## Crystals of space group C2: band gaps

Here we collect calculated band gaps for 11 crystals of space group C2. The calculations used RPBE and were run in GPAW. Before these calculations, the structures were relaxed with a different method, PBE. The mean atomic mass in the table is not a result of the calculations. It follows directly from the formula. With RPBE, calculated band gaps tend to be smaller than measured ones, so the values here should be read with that in mind. These results do not establish that every crystal listed can be made. Some exist only as computed structures.

```
crystal	mean atomic mass (u)	band gap (eV)
TiSi3O8	21.7	4.2
LaLuTa2O8	67.0	4.0
TiWBi2O8	64.8	2.0
SnSiO4	35.1	2.6
TaNbN2	75.5	0.0
TiMoBi2O8	57.5	1.6
SiGeO4	27.5	4.0
Si2Ge3Sn6Pb	99.5	0.0
Si4Ge6SnPb	72.8	0.0
ScInSi2O7	29.8	3.6
Si3GeO8	23.7	4.8
```

- Of the crystals in the table, 8 contain oxygen. Their mean band gap is 3.4 eV, while the others average 0.0 eV.
- Crystals with a higher mean atomic mass mostly have a smaller band gap, though this is a tendency and not a strict rule.
- The trend does not hold for LaLuTa2O8 and SnSiO4. The mean atomic mass is 67.0 u for LaLuTa2O8 and 35.1 u for SnSiO4, while the band gap is 4.0 eV and 2.6 eV respectively, so the band gap of LaLuTa2O8 is larger.